## Calculated density and band gap for crystals that contain lithium

I ran r2SCAN calculations in the unnamed plane-wave code on 15 crystals that contain lithium to get their density and band gap. The table gives the results. I cannot tell from these calculations whether every one of these crystals can be made. Some are known only on paper.

```
crystal,structure,density (g/cm³),band gap (eV)
LiScTa,P6_3/mmc,6.92,0.000
LiTaO3,Amm2,6.40,3.281
LiNb,CsCl type,5.44,0.000
Na2LiBi3S6,C2/m,5.21,1.800
NaLiGa8,C2/m,5.11,0.000
KLi3PbO4,P-1,4.97,2.095
LiSc2Ru,Heusler,4.74,0.000
LiNb2O5,Cmmm,4.66,0.000
LiGa,Fd-3m,4.34,0.000
Li2NbVO6,R-3,4.29,1.645
Li2MnFeAs2O8,Pmc2_1,4.22,0.698
LiAgF4,P2_1/c,4.10,2.020
NaLiIn4Ag2S8,C2,4.04,1.635
LiCoF4,P2_1/c,3.69,1.065
LiMg14Zr,Amm2,2.04,0.000
```

I see no clear relation between the band gap and the density in this table. The highest density here belongs to LiScTa, at 6.92 g/cm³. At the other end is LiMg14Zr, with 2.04 g/cm³.